The table lists elastic constant C44, longitudinal speed of sound, minimum direct gap and transverse speed of sound for 11 crystals that contain magnesium, calculated with PBE in VASP 6.6.1.

| crystal | C44 (GPa) | longitudinal speed of sound (km/s) | minimum direct gap (eV) | transverse speed of sound (km/s) |
|---|---|---|---|---|
| MgGeO3 (R32) | 92.64 | 7.888 | 2.827 | 4.476 |
| MgAlInO4 (R3m) | 70.66 | 7.206 | 2.684 | 3.751 |
| MgGa4CdO8 (F-43m) | 91.14 | 6.525 | 2.158 | 3.315 |
| CaMgGe (half-Heusler) | 23.33 | 5.235 | 1.172 | 3.137 |
| Mg2TeS (P4/mmm) | 35.98 | 5.256 | 1.223 | 3.115 |
| Mg2ZnS3 (P3m1) | 18.79 | 5.846 | 2.534 | 2.941 |
| Mg4CdSe5 (R3m) | 13.89 | 4.269 | 1.633 | 2.092 |
| Mg2Cd2TeS3 (P3m1) | 13.79 | 4.240 | 0.350 | 2.063 |
| Mg3Te2S (I-4m2) | 19.07 | 4.203 | 2.030 | 2.060 |
| MgPb2Se2S (P-3m1) | 35.94 | 3.667 | 0.656 | 2.030 |
| MgZn2Te2Se (P3m1) | 16.16 | 3.795 | 0.547 | 2.003 |

Crystals with a larger minimum direct gap mostly have a higher longitudinal speed of sound. The trend does not hold for Mg3Te2S and CaMgGe. With 2.030 eV against 1.172 eV, the minimum direct gap of Mg3Te2S is larger, while its longitudinal speed of sound, 4.203 km/s against 5.235 km/s, is lower. Of the crystals listed, 3 contain oxygen. Their mean minimum direct gap is 2.556 eV, compared with 1.268 eV for the others.